# Band gap, mean nearest-neighbour distance and density of crystals of three elements

The table lists the band gap, mean nearest-neighbour distance and density of 10 crystals of three elements. All values were calculated with r2SCAN in VASP.

| crystal | structure | band gap (eV) | mean nearest-neighbour distance (Å) | density (g/cm³) |
|---|---|---|---|---|
| TiSnO4 | Pnc2 | 3.48 | 1.92 | 5.72 |
| LiAg3Cl4 | P-43m | 2.32 | 2.45 | 3.93 |
| B2SeC | I-42d | 1.06 | 1.78 | 4.74 |
| Ga2BP3 | I-4m2 | 0.91 | 2.20 | 3.93 |
| ScGa3N4 | Pm-3m | 0.48 | 2.16 | 6.41 |
| SiPbO4 | I-4m2 | 0.46 | 1.84 | 6.84 |
| HfTa2N3 | P-3m1 | 0.00 | 2.22 | 14.77 |
| LiTi3O4 | Cmmm | 0.00 | 2.04 | 4.87 |
| Hf2CN | R3m | 0.00 | 2.13 | 10.54 |
| WMo2N3 | Cmc2_1 | 0.00 | 2.17 | 11.51 |

Crystals with a higher density tend to have a smaller band gap. An exception is TiSnO4. Its density of 5.72 g/cm³ is higher than the 3.93 g/cm³ of Ga2BP3. Its band gap of 3.48 eV is larger than the 0.91 eV of Ga2BP3. On average, the band gap is 0.12 eV for the 4 crystals that contain nitrogen. For the rest, it is 1.37 eV.